Here are 7 crystals with the fcc structure with their volume per atom and density. The values come from PBE+D3(BJ) calculations run in VASP.

| crystal | volume per atom (Å³) | density (g/cm³) |
|---|---|---|
| Ir | 14.2 | 22.5 |
| Cd | 21.6 | 8.7 |
| Nb | 18.0 | 8.6 |
| Sb | 26.0 | 7.8 |
| Zr | 22.2 | 6.8 |
| V | 13.3 | 6.4 |
| Al | 15.8 | 2.8 |

Sb has the largest volume per atom in the table (26.0 Å³), and V has the smallest volume per atom (13.3 Å³). The volume per atom and the density don't appear to be related in any obvious way here. Density in g/cm³ is 1.6605 times the mean atomic mass (in u) divided by the volume per atom (in Å³).